### Crystals that contain gallium: mean nearest-neighbour distance and Young's modulus

The table below lists the mean nearest-neighbour distance and Young's modulus of 19 crystals that contain gallium, all calculated with PBEsol in the unnamed code.

```
crystal        structure  mean nearest-neighbour distance (Å)  Young's modulus (GPa)
AlGaInSb3           P3m1                               2.6812                  65.10
GaNi4Ge3           Im-3m                               2.5215                  70.65
AlGa3Bi2As2           Cm                               2.5285                  73.24
AlGaAu              R-3m                               2.6035                  81.82
Ga6Sb3As2P          P3m1                               2.4968                  90.54
Ga3SbAs2            Imm2                               2.4797                  95.10
Ga5SbAs2P2          Imm2                               2.4335                 107.12
Al3GaAs2P2            Pm                               2.3863                 110.56
GaP          zinc blende                               2.3550                 131.78
Ga2GeO5             C2/c                               1.8288                 166.39
HfZn2Ga           P4/mmm                               2.7830                 185.42
Ga6PN5              P3m1                               1.9798                 204.77
NbGaRhRu            P4mm                               2.6116                 210.00
ScGa3O6              R-3                               1.9354                 217.28
AlGa3InN5            R3m                               1.9444                 229.78
Al3GaIn2N6            P1                               1.9407                 235.47
ZnAlGaO4            Imma                               1.9361                 238.46
AlGa5N6             P31m                               1.9229                 274.31
Lu2AlGaB8           Amm2                               1.9515                 313.45
```

Between Ga2GeO5, at 1.8288 Å, and HfZn2Ga, at 2.7830 Å, lie the mean nearest-neighbour distances of all the other crystals. The table shows an opposing tendency: a higher Young's modulus usually goes with a smaller mean nearest-neighbour distance. The trend does not hold for HfZn2Ga and Ga6Sb3As2P. The Young's modulus of HfZn2Ga (185.42 GPa) exceeds that of Ga6Sb3As2P (90.54 GPa), while the mean nearest-neighbour distance of HfZn2Ga (2.7830 Å) is larger than the 2.4968 Å of Ga6Sb3As2P.